VASP calculations with PBE give the mean nearest-neighbour distance, formation energy and maximum zone-centre phonon frequency without LO shift of the 8 crystals of space group P3m1 listed here.

```
crystal     mean nearest-neighbour distance (Å)  formation energy (eV/atom)  max. phonon at Γ, no LO shift (cm⁻¹)
ZnPbTe2                                    2.83                       -0.32                                   170
HgZnTe2                                    2.75                       -0.29                                   161
Cd3Sn3Se5S                                 2.73                       -0.41                                   209
ZnInNiSb                                   2.60                       -0.13                                   212
Al2GaSbAs2                                 2.52                       -0.30                                   353
MnCdS2                                     2.46                       -0.57                                   290
GaBSb2                                     2.41                        0.30                                   529
YScBN3                                     2.15                       -0.53                                   691
```

Crystals with a higher maximum zone-centre phonon frequency without LO shift mostly have a smaller mean nearest-neighbour distance. Compared with HgZnTe2, ZnPbTe2 has a higher maximum zone-centre phonon frequency without LO shift, 170 cm⁻¹ against 161 cm⁻¹, but a larger mean nearest-neighbour distance, 2.83 Å against 2.75 Å. ZnPbTe2 has the largest mean nearest-neighbour distance (2.83 Å), YScBN3 the smallest (2.15 Å).